Data for crystals of space group P-3m1: elastic constant C44, density and elastic constant C33

Listed here are the elastic constant C44, density and elastic constant C33 of 15 crystals of space group P-3m1, each value calculated with HSE06 in the unnamed code.

```
crystal   C44 (GPa)  density (g/cm³)  C33 (GPa)
VMo3N4        269.3             8.67      843.7
Y3Mg2Sn        28.5             4.52      124.2
La2Se3         32.3             5.65       52.3
Nb2VC3        248.2             7.35      572.0
Ti2VC3        228.0             5.33      598.5
ZrTiC2        183.9             5.91      491.0
TaMo3N4       259.7            10.92      824.5
Y3Mg2Al        31.1             3.65      126.9
Al3Co2         75.3             5.02      312.6
AlGa2Co2       59.1             7.15      339.2
Y2S3           41.8             3.90       82.8
AlCo2Ge2       57.1             7.41      405.0
ZrTaC2        237.8            10.35      555.3
TiAlWC        158.8             8.44      342.3
Ta2VC3        263.7            12.09      602.1
```

Of the crystals listed, Ta2VC3 has the highest density (12.09 g/cm³) and Y3Mg2Al the lowest density (3.65 g/cm³). I find that a higher elastic constant C44 usually goes with a higher density here. One deviation concerns Ti2VC3 and AlCo2Ge2: with 228.0 GPa against 57.1 GPa, Ti2VC3 has the higher elastic constant C44, yet its density, 5.33 g/cm³, is lower than the 7.41 g/cm³ of AlCo2Ge2. Separating out the 3 crystals that contain tantalum gives a mean density of 11.12 g/cm³ for them and 6.08 g/cm³ for the rest.